Quantum ESPRESSO calculations with LDA gave the minimum direct gaps of the 6 crystals of two elements in the table. Relaxation of the structures had been done earlier, with PBE. The mean atomic mass follows directly from each formula and is not an output of the calculations.

| crystal | structure | mean atomic mass (u) | minimum direct gap (eV) |
|---|---|---|---|
| Ga2O3 | Ia-3 | 37.49 | 2.2 |
| ZrO2 | P4_2/nmc | 41.07 | 4.1 |
| In2O3 | Ia-3 | 55.53 | 0.8 |
| PbTe | rock salt | 167.40 | 0.7 |
| Al2O3 | Ia-3 | 20.39 | 5.2 |
| Na2Te | Pnma | 57.86 | 1.4 |

Sorting by minimum direct gap roughly reverses the order by mean atomic mass, with lower mean atomic masses mostly among crystals of larger minimum direct gap. An exception: ZrO2 has a larger minimum direct gap than Ga2O3 (4.1 eV against 2.2 eV), yet its mean atomic mass is higher (41.07 u against 37.49 u). Going down the group in Al2O3 5.2 eV, Ga2O3 2.2 eV, In2O3 0.8 eV, each substitution decreases the minimum direct gap. The minimum direct gap ranges from 0.7 eV for PbTe to 5.2 eV for Al2O3.